Table of elastic constant C12, elastic constant C11, elastic constant C33 and volume per atom for crystals of space group P3m1

The table lists the elastic constant C12, elastic constant C11, elastic constant C33 and volume per atom of 6 crystals of space group P3m1, calculated with LDA in SIESTA 5.4.2.

```
crystal  C12 (GPa)  C11 (GPa)  C33 (GPa)  volume per atom (Å³)
SiSeS         42.1      189.6       37.0                 19.01
LiInSe2       34.1       63.6       53.9                 24.90
Ca2SbI        19.9       48.3       57.5                 36.19
Be2PI         48.2      153.1       61.0                 19.25
Zn2PI         46.0      102.1       63.2                 24.20
CdCu3S4       84.7      110.4      158.0                 18.06
```

On the whole, the elastic constant C11 tends to be lower where the volume per atom is larger. SiSeS and CdCu3S4 run against this trend. The volume per atom of SiSeS is larger (19.01 Å³ versus 18.06 Å³), while its elastic constant C11 is higher (189.6 GPa versus 110.4 GPa). The largest volume per atom here belongs to Ca2SbI (36.19 Å³), and the smallest to CdCu3S4 (18.06 Å³). The 3 crystals that contain iodine have a mean volume per atom of 26.55 Å³. For the remainder the mean is 20.66 Å³. LDA usually gives volumes slightly smaller than measured, and so densities slightly too high.